Calculated mean nearest-neighbour distances for crystals that contain molybdenum

We calculate the mean nearest-neighbour distances of 10 crystals that contain molybdenum with MACE-MPA-0, running MACE 0.3.16, and collect the results in this table. The mean atomic mass column needs only the formula of each crystal, not a calculation.

```
crystal     structure  mean nearest-neighbour distance (Å)  mean atomic mass (u)
CrMoC2S2         P2/m                                2.054                  39.3
CsScMo2O8       P-3m1                                1.953                  41.5
ZrCr2MoN4       P-3m1                                2.111                  43.4
MnMoN2       P6_3/mmc                                2.104                  44.7
Zr3MoC4          C2/m                                2.272                  52.2
Re3MoO12       P4/mmm                                1.893                  52.9
Co3Mo        P6_3/mmc                                2.495                  68.2
RuMo2          I4/mmm                                2.723                  97.7
AgMo3      Cu3Au type                                2.825                  98.9
AgMo3           Pm-3n                                2.593                  98.9
```

The table's largest mean nearest-neighbour distance belongs to AgMo3 (Cu3Au type) (2.825 Å), its smallest to Re3MoO12 (1.893 Å). In most cases, a crystal whose mean nearest-neighbour distance is larger also has a higher mean atomic mass. The tendency does not hold for ZrCr2MoN4 and Re3MoO12. Although ZrCr2MoN4 has a larger mean nearest-neighbour distance (2.111 Å, against 1.893 Å for Re3MoO12), its mean atomic mass of 43.4 u is lower than the 52.9 u of Re3MoO12.